## On the formation energy and volume per atom of crystals that contain lead

For 10 crystals that contain lead, the table gives the formation energy and volume per atom. The values come from calculations with MACE-MPA-0, carried out in MACE 0.3.16. The mean atomic mass is not a result of the calculations. It follows directly from the formula.

| crystal | formation energy (eV/atom) | volume per atom (Å³) | mean atomic mass (u) |
|---|---|---|---|
| SiSn3Pb2 (P3m1) | 0.202 | 35.0 | 133.1 |
| Si3Sn3Pb4 (Cm) | 0.232 | 32.4 | 126.9 |
| SnPb4Te3S2 (R-3m) | -0.421 | 31.5 | 139.4 |
| Cd2Pb2SeS3 (P3m1) | -0.498 | 31.4 | 101.8 |
| SnPb3Se4 (Pm-3m) | -0.537 | 29.6 | 132.0 |
| K2HfPbO4 (P-3m1) | -1.702 | 18.7 | 66.0 |
| ZrTiSnPb3O9 (Cm) | -2.199 | 14.5 | 68.2 |
| RuSnPb2O6 (P4/mmm) | -1.263 | 13.4 | 73.0 |
| Hg2GePbO6 (R-3) | -0.918 | 13.0 | 77.7 |
| CaTi2PbO6 (P4/mmm) | -2.839 | 12.2 | 43.9 |

Of all crystals in the table, SiSn3Pb2 has the largest volume per atom, at 35.0 Å³. The smallest volume per atom belongs to CaTi2PbO6, at 12.2 Å³. The formation energy broadly follows the volume per atom. Compare K2HfPbO4 with Hg2GePbO6. The volume per atom is 18.7 Å³ for K2HfPbO4 and 13.0 Å³ for Hg2GePbO6. The formation energy, however, is -1.702 eV/atom for K2HfPbO4 and -0.918 eV/atom for Hg2GePbO6, so it is lower for K2HfPbO4. Of the crystals in the table, 5 contain oxygen. Their volume per atom averages 14.4 Å³, against 32.0 Å³ for the others.